### Distance to the site's neighbours and change in volume per atom of point defects in crystals that contain selenium

Each of the 11 point defects in crystals that contain selenium in this table has its distance to the site's neighbours and change in volume per atom given, calculated with LDA in SIESTA.

```
crystal,crystal structure,defect,mean distance to neighbours (Å),change in volume (%)
HfSe2,CdI2 type,"12.5% P, −3% biaxial strain in the (0001) plane",2.5145,-1.840
Mo4Te7Se,Pm,25% Al,2.7431,3.432
Mg3ZnCd2Se6,Cm,5.56% P,2.4695,-0.431
TaMoSe2S2,P3m1,"As-doped, cell of 24 atoms",2.5530,0.500
Se,P3_221,5.56% Te,2.6803,2.187
W2SeS3,Pmm2,25% Sb,2.6090,8.313
InSe,R3m,25% Ir,2.4763,-7.769
InCuSe2,P3m1,"11.1% Cd, +1% biaxial strain in the (0001) plane",2.6451,0.018
ZrSnSe2S2,P2/m,"25% Cl, +3% biaxial strain in the (100) plane",2.7621,2.193
Cd2SeS,P3m1,"Hg-doped, −2.4% biaxial strain in the (0001) plane, cell of 36 atoms",2.5782,0.095
ReSeS,P-1,25% Cl,2.5588,1.164
```

Crystals with a larger distance to the site's neighbours mostly have a larger change in volume per atom too. Compare InCuSe2 with 11.1% Cd and ReSeS with 25% Cl. The distance to the site's neighbours of InCuSe2 with 11.1% Cd is larger, 2.6451 Å against 2.5588 Å, but its change in volume per atom is smaller: 0.018 % against 1.164 %. Another pair that does not fit is Se with 5.56% Te and W2SeS3 with 25% Sb. With 2.6803 Å against 2.6090 Å, Se with 5.56% Te has the larger distance to the site's neighbours. Its change in volume per atom, however, is smaller: 2.187 % for Se with 5.56% Te against 8.313 % for W2SeS3 with 25% Sb. Mg3ZnCd2Se6 with 5.56% P and InSe with 25% Ir have nearly the same distance to the site's neighbours, 2.4695 Å and 2.4763 Å, but clearly different changes in volume per atom: −0.431 % against −7.769 %.